This table covers 12 crystals of space group Fm-3m and gives density and mean nearest-neighbour distance for each. The values come from PET-OMat-S calculations run in UPET.

```
crystal    density (g/cm³)  mean nearest-neighbour distance (Å)
Cs2AuPtO6              7.9                                2.214
AlFe6SnC2              7.8                                2.047
Ba2ScTaO6              6.9                                2.214
Ba2YTaO6               6.9                                2.238
Ba2LaTaO6              6.8                                2.265
Ba2NbFeO6              6.2                                2.211
Cs2PtBr6               4.6                                2.822
ZrTaF6                 4.3                                2.093
TiCoF6                 3.0                                1.908
Na2YAuCl6              3.0                                2.856
ScB12                  2.9                                1.771
K3SbBr6                2.9                                3.116
```

No clear link between mean nearest-neighbour distance and density appears here. Replacing one element by the next in its group gives Ba2ScTaO6 2.214 Å, Ba2YTaO6 2.238 Å, Ba2LaTaO6 2.265 Å. The mean nearest-neighbour distance increases each time.